## Surface energy and mean nearest-neighbour distance computed for a set of films that contain antimony

Calculations with SevenNet-l3i5 in SevenNet gave the surface energy and mean nearest-neighbour distance of the 16 films that contain antimony listed here.

| crystal | crystal structure | film | surface energy (J/m²) | mean nearest-neighbour distance (Å) |
|---|---|---|---|---|
| LiSbO3(11-20) | R-3 | 5.2 Å | 0.91 | 1.967 |
| PbSb2O6(11-20) | P-31m | 5.4 Å | 0.78 | 1.991 |
| GaInSbN(11-20) | R3m | 5.8 Å | 0.36 | 2.145 |
| FeSbS(010) | P2_1/c | 11.7 Å | 0.63 | 2.303 |
| MnNiSb(110) | half-Heusler | 4.1 Å | 1.37 | 2.466 |
| Ga2SbAs(11-20) | P3m1 | 6.3 Å | 0.41 | 2.497 |
| NiSb2(010) | Pnnm | 15.9 Å | 0.63 | 2.541 |
| FeSb2(010) | Pnnm | 12.9 Å | 0.71 | 2.546 |
| GaAlSb2(010) | Pmc2_1 | 7.5 Å | 0.45 | 2.636 |
| GaSb(11-20) | wurtzite | 6.5 Å | 0.35 | 2.636 |
| Li4CuAgSb2(11-20) | R3m | 4.6 Å | 0.38 | 2.653 |
| Al2In3Sb3As2(100) | Imm2 | 8.9 Å | 0.39 | 2.664 |
| PdSb2(001) | Pa-3 | 12.9 Å | 0.41 | 2.705 |
| In2SbAs(100) | P-4m2 | 15.9 Å | 0.34 | 2.757 |
| InSb(10-10) | wurtzite | 12.2 Å | 0.27 | 2.850 |
| TlSbTe2(11-20) | R-3m | 9.0 Å | 0.15 | 2.982 |

The largest mean nearest-neighbour distance was found for TlSbTe2(11-20), at 2.982 Å. The smallest mean nearest-neighbour distance belonged to LiSbO3(11-20), at 1.967 Å. Mean nearest-neighbour distance and surface energy tended to move in opposite directions: where the mean nearest-neighbour distance was larger, the surface energy was mostly lower. FeSb2(010) and GaInSbN(11-20) did not follow this tendency. FeSb2(010) had the larger mean nearest-neighbour distance of the two (2.546 Å against 2.145 Å), but its surface energy of 0.71 J/m² was higher than the 0.36 J/m² of GaInSbN(11-20).